**Calculated density and lattice parameter a of crystals with the rock-salt structure that contain selenium**

The table gives the density and lattice parameter a calculated for 14 crystals with the rock-salt structure that contain selenium. The calculations were performed with the unnamed code at the r2SCAN level.

```
crystal  density (g/cm³)   a (Å)
MnSe               5.578  3.8373
GeSe               5.675  5.6192
MgSe               4.186  5.4721
GaSe               6.032  5.4707
InSe               6.394  5.8608
BaSe               4.892  6.6472
CdSe               6.917  5.6855
ThSe               9.837  5.9439
YbSe               8.477  5.8240
CaSe               3.784  5.9344
SnSe               6.034  6.0148
ZnSe               6.381  5.3164
ScSe               5.055  5.4607
AlSe               4.377  5.4377
```

The smallest lattice parameter a is obtained for MnSe, with 3.8373 Å, and the largest for BaSe, with 6.6472 Å. The lattice parameter a does not vary in any systematic way with the density for these crystals. The series AlSe 5.4377 Å, GaSe 5.4707 Å, InSe 5.8608 Å differs by a single element taken from successive rows of one group, and the lattice parameter a rises at every step. Although MnSe and GeSe have nearly equal values of the density, 5.578 g/cm³ and 5.675 g/cm³, the lattice parameter a is 3.8373 Å for MnSe and 5.6192 Å for GeSe.